For 16 point defects in crystals that contain gallium, the defect formation energy, maximum shift of a host atom and outward shift of the neighbours listed here were calculated with LDA, using VASP 6.6.1.

| crystal | crystal structure | defect | defect formation energy (eV) | max. shift of a host atom (Å) | mean outward shift of neighbours (Å) |
|---|---|---|---|---|---|
| ScAl2Ga3N6 | P3m1 | Sc-on-Al antisite (site 2 of 2), cell of 36 atoms | -0.39 | 0.16 | 0.143 |
| Al3Ga2Sb5 | R3m | Ga-on-Al antisite (site 1 of 3), cell of 30 atoms | 0.05 | 0.02 | -0.020 |
| Ga3SbAsP | P3m1 | As-on-P antisite, cell of 24 atoms | 0.05 | 0.06 | 0.058 |
| GaInAs2 | P-4m2 | In-on-Ga antisite, cell of 32 atoms | 0.19 | 0.14 | 0.140 |
| Li2GaRh | F-43m | Li vacancy (next to 4 Ga and 4 Li), cell of 31 atoms | 1.24 | 0.19 | -0.135 |
| LaGa3Pd | I-4m2 | Pd vacancy, cell of 24 atoms | 1.78 | 0.24 | -0.012 |
| Ga5InSbAs5 | P3m1 | As-on-Ga antisite (site 5 of 5), cell of 36 atoms | 1.81 | 0.16 | 0.141 |
| AlGa2In3N6 | P31m | N vacancy (next to 1 Ga and 3 In), cell of 35 atoms | 1.93 | 0.18 | -0.095 |
| Ga2InAs3 | Imm2 | As vacancy (next to 2 Ga and 2 In), cell of 29 atoms | 2.44 | 0.58 | -0.291 |
| AlGaInAs3 | Pmm2 | Ga vacancy, cell of 23 atoms | 3.23 | 0.57 | -0.311 |
| GaB2AsN2 | Cm | N vacancy (4-fold site), cell of 35 atoms | 4.40 | 0.37 | 0.298 |
| GaAlP2 | P-4m2 | Ga vacancy, cell of 31 atoms | 4.45 | 0.20 | -0.167 |
| AlGa2In2N5 | R3m | Ga vacancy (site 2 of 2), cell of 39 atoms | 5.06 | 0.14 | 0.122 |
| Al2Ga3InN6 | Cm | Ga vacancy (site 1 of 3), cell of 35 atoms | 8.03 | 0.28 | 0.246 |
| ScZnGaO4 | R3m | Ga vacancy, cell of 27 atoms | 9.00 | 0.80 | 0.214 |
| AlGaO3 | C2/m | Al vacancy, cell of 29 atoms | 13.16 | 0.35 | 0.190 |

With 0.80 Å, the Ga vacancy in ScZnGaO4 has the largest maximum shift of a host atom in the table, and the Ga-on-Al antisite in Al3Ga2Sb5 has the smallest, at 0.02 Å. Crystals with a larger maximum shift of a host atom mostly have a higher defect formation energy as well.

For the Pd vacancy in LaGa3Pd, the maximum shift of a host atom of 0.24 Å exceeds the 0.14 Å of the Ga vacancy in AlGa2In2N5, yet its defect formation energy is lower, 1.78 eV against 5.06 eV, contrary to the trend. The 3 crystals that contain antimony have a mean maximum shift of a host atom of 0.08 Å, the others one of 0.32 Å. Defect energies refer to neutral defects, with atoms exchanged with the pure elements.